Calculated with PBE in VASP 6.6.1, the change in volume per atom, maximum atomic spin moment and distance to the site's neighbours of 13 point defects in crystals that contain oxygen are collected in the table below.

| crystal | crystal structure | defect | change in volume (%) | max. spin moment of an atom (μB) | mean distance to neighbours (Å) |
|---|---|---|---|---|---|
| ZrMnO3 | R3c | In-doped, cell of 40 atoms | 1.8 | 4.364 | 2.4066 |
| ZnGeO3 | R-3 | 25% Cr | −0.3 | 2.023 | 1.9345 |
| ZnO | P6_3mc | 6.25% Cu | −0.2 | 0.566 | 2.0109 |
| LaYTa2O8 | P2 | 6.25% Cl | 6.8 | 0.553 | 2.4224 |
| MgZnO2 | P3m1 | 8.33% N, +2.4% biaxial strain in the (0001) plane | −0.2 | 0.423 | 2.0175 |
| Ta2O5 | Cmmm | 10% P | −0.2 | 0.373 | 2.0498 |
| LaYO3 | P3m1 | 25% Ti, −1.2% biaxial strain in the (0001) plane | 1.1 | 0.372 | 1.9027 |
| SiO2 | C2/c | Bi-doped, cell of 36 atoms | 7.0 | 0.217 | 2.1160 |
| Zr3HfO8 | I-42m | 8.33% Bi | 1.6 | 0.169 | 2.2110 |
| AlGaO3 | C2/m | 16.7% Mg | 0.9 | 0.141 | 1.9403 |
| Si2SnO6 | C2 | Al-doped, cell of 36 atoms | −0.1 | 0.133 | 1.7579 |
| GaCuO2 | P6_3/mmc | 12.5% Zn | 0.7 | 0.106 | 2.0957 |
| GaInO3 | R32 | Zn-doped, cell of 40 atoms | −1.0 | 0.082 | 2.1768 |

Sorting by change in volume per atom does not bring the maximum atomic spin moments into any recognisable pattern.